Comparing lattice parameter a, transverse speed of sound, lattice parameter b and shear modulus among crystals of space group Pmmm that contain rhodium

We begin with a table of 16 crystals of space group Pmmm that contain rhodium. It shows the lattice parameter a, transverse speed of sound, lattice parameter b and shear modulus of each crystal, calculated in UPET with PET-OMat-S.

```
crystal    a (Å)  transverse speed of sound (km/s)  b (Å)  shear modulus (GPa)
TiAlCoRh  3.0287                             2.987  4.169                 65.0
AlAgPtRh  3.5342                             2.036  4.131                 49.1
AlFePtRh  3.3489                             2.520  4.094                 71.7
Nb2GaRh   2.8815                             2.729  4.071                 68.3
AlCuRh    2.8614                             2.732  4.017                 49.3
Ti4Al7Rh  3.8868                             3.874  3.993                 64.1
RhIrWMo   3.9039                             3.122  3.910                155.6
TaCoRhIr  3.7912                             3.190  3.848                160.9
TaCoRhRu  3.7683                             3.078  3.821                125.5
FeCoPdRh  3.6566                             2.825  3.818                 80.8
NbCoRhRu  3.7917                             3.424  3.817                124.0
FeNiPdRh  3.6148                             2.863  3.783                 83.3
NiRhRu2   2.6638                             3.469  3.774                137.9
CuRh3     2.7164                             2.946  3.739                 98.8
Ti2GaRh   2.9561                             2.241  3.730                 36.5
Hf2GaRh   3.1799                             1.520  3.593                 28.4
```

When we compare shear modulus and transverse speed of sound, we find that the two tend to rise together: a higher shear modulus mostly goes with a higher transverse speed of sound. The tendency does not hold for every pair. Compare CuRh3 and Ti4Al7Rh: CuRh3 has the higher shear modulus (98.8 GPa against 64.1 GPa), while its transverse speed of sound is lower (2.946 km/s against 3.874 km/s). Among these crystals, the shear modulus is highest for TaCoRhIr and lowest for Hf2GaRh, with values of 160.9 GPa and 28.4 GPa respectively. Averaged over the 3 crystals that contain gallium, the shear modulus comes to 44.4 GPa, compared with 97.4 GPa for the others.